Computed maximum atomic spin moment and density of states near the Fermi level, crystals that contain boron

This table holds maximum atomic spin moment and density of states near the Fermi level of 10 crystals that contain boron, each computed with PBEsol using VASP 6.6.1. Caveat: the calculations say nothing on whether all these crystals can be made, and some are paper crystals only.

| crystal | structure | max. spin moment of an atom (μB) | DOS within 0.2 eV of the Fermi level (states/eV per atom) |
|---|---|---|---|
| FeNiB | Ima2 | 1.823 | 0.79 |
| MnFeW4B4 | P4/m | 1.724 | 0.44 |
| MnCoB2 | I-4m2 | 1.520 | 0.63 |
| FePt3B4 | Cm | 0.337 | 0.32 |
| Fe3PdB2 | Fmm2 | 2.179 | 0.60 |
| FePt3B4 | Pm | 0.791 | 0.36 |
| YFeBC | P4mm | 1.451 | 0.68 |
| Mn4AlInB4 | Cmmm | 0.276 | 0.69 |
| FeCoB2 | Imma | 1.193 | 0.60 |
| Al2FeB6 | C2/m | 1.852 | 0.25 |

Of all entries, FeNiB has the highest density of states near the Fermi level at 0.79 states/eV per atom, while Al2FeB6 has the lowest at 0.25 states/eV per atom. Across these entries the maximum atomic spin moment and the density of states near the Fermi level vary without a clear pattern between them. With almost equal maximum atomic spin moment, 1.823 μB for FeNiB and 1.852 μB for Al2FeB6, the two still differ clearly in density of states near the Fermi level, at 0.79 states/eV per atom and 0.25 states/eV per atom.